For this part of the report we calculated the volume per atom, elastic constant C33, Debye temperature and effective electron mass of 7 crystals of space group P3m1 that contain oxygen using PBE in VASP, and the results are collected in the table.

| crystal | volume per atom (Å³) | C33 (GPa) | elastic Debye temperature (K) | electron mass (mₑ) |
|---|---|---|---|---|
| LaLuSO2 | 21.935 | 31.55 | 200 | 0.53 |
| YGaO3 | 13.273 | 44.10 | 399 | 0.26 |
| YAlO3 | 12.627 | 49.05 | 445 | 0.39 |
| LaYO3 | 15.221 | 141.06 | 307 | 1.04 |
| LuYO3 | 13.223 | 180.31 | 323 | 0.46 |
| Ba2SrTi3O9 | 13.121 | 202.89 | 390 | 1.31 |
| MgZn2O3 | 12.317 | 215.45 | 441 | 0.22 |

Most of the time, the crystals whose volume per atom is larger are the ones whose Debye temperature is lower. YGaO3 and LuYO3 depart from this pattern. The volume per atom is larger for YGaO3 (13.273 Å³) than for LuYO3 (13.223 Å³), yet the Debye temperature of YGaO3, at 399 K, is higher than the 323 K found for LuYO3. The Debye temperature ranges from 200 K for LaLuSO2 up to 445 K for YAlO3.